Formation energy, band gap, elastic constant C33 and Young's modulus for a set of crystals that contain indium

We report here the formation energy, band gap, elastic constant C33 and Young's modulus of 12 crystals that contain indium. Each value comes from an r2SCAN calculation run in the unnamed code.

| crystal | structure | formation energy (eV/atom) | band gap (eV) | C33 (GPa) | Young's modulus (GPa) |
|---|---|---|---|---|---|
| LiIn2BiSe2 | I-4m2 | -0.6607 | 0.00 | 35 | 39.69 |
| In2ICl | P4/mmm | -0.7160 | 1.04 | 38 | 14.19 |
| GaInAg2S4 | I-4 | -0.6243 | 1.17 | 74 | 47.52 |
| GaInTe3 | R32 | -0.2407 | 0.00 | 78 | 24.13 |
| In2AsP | R-3m | -0.1269 | 0.00 | 116 | 93.49 |
| AlGaInP3 | P6_3mc | -0.5079 | 1.41 | 176 | 113.43 |
| ScIn5N6 | P31m | -0.3943 | 0.99 | 212 | 142.69 |
| Th2InH4 | I4/mcm | -0.5576 | 0.00 | 219 | 157.77 |
| In2O3 | R-3c | -1.8301 | 1.80 | 227 | 182.13 |
| ScAlGaInO6 | R3 | -2.6965 | 3.85 | 309 | 251.43 |
| YSc3InN5 | I4mm | -1.6305 | 0.57 | 353 | 331.04 |
| AlIn3N4 | R-3m | -0.1936 | 1.28 | 427 | 289.87 |

The elastic constant C33 and the Young's modulus tend to rise together: a higher elastic constant C33 usually comes with a higher Young's modulus. Not every pair follows the rule. For In2ICl the elastic constant C33 is 38 GPa and for LiIn2BiSe2 it is 35 GPa, yet the Young's modulus of In2ICl (14.19 GPa) is lower than that of LiIn2BiSe2 (39.69 GPa).

Whether each of these crystals can be made is not answered by calculations of this type, and some exist only on paper.